## Data set on crystals that contain copper, with Young's modulus and elastic constant C44

This entry records Young's modulus and elastic constant C44 of 17 crystals that contain copper. The values were calculated with LDA, using SIESTA 5.4.2.

```
crystal	structure	Young's modulus (GPa)	C44 (GPa)
LiCu3O2	R-3m	15.5	4.79
CuAgI2	P3m1	22.3	5.29
CuCl	zinc blende	25.7	13.28
CuBr	zinc blende	29.3	15.81
CuO	P4_2/mmc	53.4	2.08
In3CuP2Te2	P-4m2	68.9	34.53
InCuO2	P6_3/mmc	88.1	11.66
NaCuS	P4/nmm	90.5	31.64
HfCu	CsCl type	103.2	60.49
Li2CuSb	F-43m	108.4	73.44
LiYCu4	F-43m	110.3	42.14
NaCu2	cubic Laves	114.2	49.71
CuPdO2	R-3m	148.4	39.34
AlCu3	Fm-3m	151.3	156.86
Al2CuRh	Heusler	163.3	114.04
HfAlCu2	Heusler	169.0	91.66
Mg3CuO4	Pm-3m	302.2	126.07
```

In Young's modulus, the table spanned 15.5 GPa (LiCu3O2) to 302.2 GPa (Mg3CuO4). On the whole, a higher Young's modulus went with a higher elastic constant C44 in this table. The comparison of CuPdO2 with HfCu ran the other way. With 148.4 GPa against 103.2 GPa, CuPdO2 had the higher Young's modulus, yet its elastic constant C44 of 39.34 GPa was lower than the 60.49 GPa of HfCu. Averaged over the 3 crystals that contain aluminium, the Young's modulus was 161.2 GPa. For the rest it was 91.5 GPa. Although CuPdO2 and AlCu3 were close in Young's modulus (148.4 GPa, 151.3 GPa), their elastic constant C44 was not: 39.34 GPa for CuPdO2, 156.86 GPa for AlCu3.